# Computed maximum zone-centre phonon frequency without LO shift and volume per atom in crystals of space group P4_2/nmc

Here you find 7 crystals of space group P4_2/nmc with their maximum zone-centre phonon frequency without LO shift and volume per atom, all calculated with SevenNet-l3i5 using SevenNet.

```json
[
  {"crystal": "SnO2", "max. phonon at Γ, no LO shift (cm⁻¹)": 676, "volume per atom (Å³)": 11.908},
  {"crystal": "HfO2", "max. phonon at Γ, no LO shift (cm⁻¹)": 671, "volume per atom (Å³)": 11.252},
  {"crystal": "ZrO2", "max. phonon at Γ, no LO shift (cm⁻¹)": 637, "volume per atom (Å³)": 11.745},
  {"crystal": "TiO2", "max. phonon at Γ, no LO shift (cm⁻¹)": 620, "volume per atom (Å³)": 10.151},
  {"crystal": "ZrS2", "max. phonon at Γ, no LO shift (cm⁻¹)": 358, "volume per atom (Å³)": 21.355},
  {"crystal": "ZrSe2", "max. phonon at Γ, no LO shift (cm⁻¹)": 218, "volume per atom (Å³)": 24.422},
  {"crystal": "GaInBi2", "max. phonon at Γ, no LO shift (cm⁻¹)": 114, "volume per atom (Å³)": 30.208}
]
```

The largest volume per atom in the table belongs to GaInBi2 (30.208 Å³), the smallest to TiO2 (10.151 Å³). In most cases, the crystals whose maximum zone-centre phonon frequency without LO shift is higher are those whose volume per atom is smaller. Among the exceptions I count SnO2 and TiO2. Here the crystal with the higher maximum zone-centre phonon frequency without LO shift, SnO2 (676 cm⁻¹ against 620 cm⁻¹), has the larger volume per atom (11.908 Å³ against 10.151 Å³). I find a steady rise in the volume per atom along ZrO2 11.745 Å³, ZrS2 21.355 Å³, ZrSe2 24.422 Å³, a series in which just one element moves down a group.